### Calculated change in volume per atom and distance to the site's neighbours for point defects in crystals that contain tin

For 13 point defects in crystals that contain tin, change in volume per atom and distance to the site's neighbours were calculated with PET-OMat-S in UPET 0.3.1. The table sums up what came out.

| crystal | crystal structure | defect | change in volume (%) | mean distance to neighbours (Å) |
|---|---|---|---|---|
| Ba2TiSnO6 | Amm2 | 16.7% F | 10.70 | 2.31 |
| SiSn6O8 | F-43m | Fe-doped, cell of 60 atoms | 1.55 | 1.89 |
| LiPt2Sn | P6_3/mmc | In-doped, cell of 32 atoms | 1.45 | 3.14 |
| Si5SnC6 | Cm | Ge-doped, cell of 24 atoms | 1.28 | 1.98 |
| Ca2SnP2Cl2 | Pm | 12.5% Si | 1.14 | 2.46 |
| CdSnPb4Te6 | P-3m1 | Sb-doped, cell of 36 atoms | 0.45 | 3.15 |
| SnPbTeSe | R3m | Br-doped, cell of 28 atoms | 0.42 | 3.32 |
| Cd2SnO4 | Imma | In-doped, cell of 28 atoms | 0.26 | 2.16 |
| CaLiSn | P-6m2 | Cd-doped, cell of 36 atoms | 0.14 | 2.91 |
| Zr10AlGaSn6 | P-31m | 5% Hf | -0.11 | 3.04 |
| SnSb | rock salt | Ga-doped, cell of 32 atoms | -0.82 | 3.03 |
| Mg2SiSnN4 | I-4 | B-doped, cell of 32 atoms | -1.75 | 1.63 |
| MnCo2Sn | Heusler | 25% Ga | -3.34 | 2.49 |

Knowing the change in volume per atom of a crystal here tells you little about its distance to the site's neighbours. Averaged over the 3 crystals that contain silicon, the distance to the site's neighbours is 1.83 Å. The others average 2.80 Å. Of all the crystals listed, Br-doped SnPbTeSe has the largest distance to the site's neighbours (3.32 Å) and B-doped Mg2SiSnN4 the smallest (1.63 Å).